## Computed density of states near the Fermi level and Fermi velocity of selected crystals of space group P4/mmm

The table below lists the density of states near the Fermi level and Fermi velocity of 10 crystals of space group P4/mmm, calculated with r2SCAN in the unnamed code. Structural relaxation was done beforehand, with PBE. Unlike the other columns, the mean atomic mass was not calculated. It is fixed by the formula of each crystal.

| crystal | DOS within 0.2 eV of the Fermi level (states/eV per atom) | mean Fermi velocity (×10⁵ m/s) | mean atomic mass (u) |
|---|---|---|---|
| Mn2ZnPd | 0.44 | 6.532 | 70.42 |
| CuAu | 0.30 | 11.898 | 130.26 |
| Fe2NiRu | 0.92 | 2.524 | 67.86 |
| ZnAgPt2 | 0.32 | 9.794 | 140.85 |
| Al2CoCu | 0.28 | 7.493 | 44.11 |
| Al2CoIr | 0.23 | 6.143 | 76.28 |
| MnNi3 | 0.92 | 3.072 | 57.75 |
| ZnPd | 0.21 | 11.022 | 85.90 |
| NiPt | 1.03 | 3.978 | 126.89 |
| Al2CoRu | 0.48 | 4.497 | 53.49 |

There is a general tendency for the density of states near the Fermi level to fall as the Fermi velocity rises: a higher Fermi velocity mostly goes with a lower density of states near the Fermi level. Compare ZnAgPt2 with Al2CoIr: ZnAgPt2 has the higher Fermi velocity (9.794 ×10⁵ m/s against 6.143 ×10⁵ m/s) but the higher density of states near the Fermi level (0.32 states/eV per atom against 0.23 states/eV per atom).

For the 3 crystals that contain nickel, the mean density of states near the Fermi level comes to 0.96 states/eV per atom. For all other crystals it is 0.32 states/eV per atom. The density of states near the Fermi level ranges from 0.21 states/eV per atom for ZnPd to 1.03 states/eV per atom for NiPt.